## Results for crystals that contain calcium: effective electron mass and minimum direct gap

We calculated the effective electron mass and minimum direct gap of 6 crystals that contain calcium. The calculations used LDA and were run in GPAW. The structures used here were relaxed with r2SCAN before these calculations were made. Unlike the other columns, the mean atomic mass was not calculated. It is taken from the formula.

| crystal | mean atomic mass (u) | electron mass (mₑ) | minimum direct gap (eV) |
|---|---|---|---|
| CaHgSO (P6_3mc) | 72.18 | 0.154 | 0.67 |
| CaAlInTe2S2 (C2) | 71.60 | 0.289 | 2.11 |
| Ca3LiMgB3N6 (R-3m) | 19.14 | 0.398 | 2.59 |
| Ca3SeS2 (P-6m2) | 43.89 | 0.593 | 2.46 |
| Ca2TiSiO6 (Fm-3m) | 25.21 | 0.958 | 2.43 |
| CaCO3 (R-3c) | 20.02 | 1.680 | 5.07 |

- The minimum direct gap is largest for CaCO3 (5.07 eV) and smallest for CaHgSO (0.67 eV).
- As a tendency, the minimum direct gap is smaller in crystals whose mean atomic mass is higher.
- Ca3SeS2 and Ca2TiSiO6 break the tendency. With 43.89 u, Ca3SeS2 has a higher mean atomic mass than Ca2TiSiO6, which has 25.21 u. Yet the minimum direct gap of Ca3SeS2, 2.46 eV, is larger than that of Ca2TiSiO6, 2.43 eV.

Not every crystal here is known to exist. Some are only hypothetical, and the calculations cannot tell which can be made.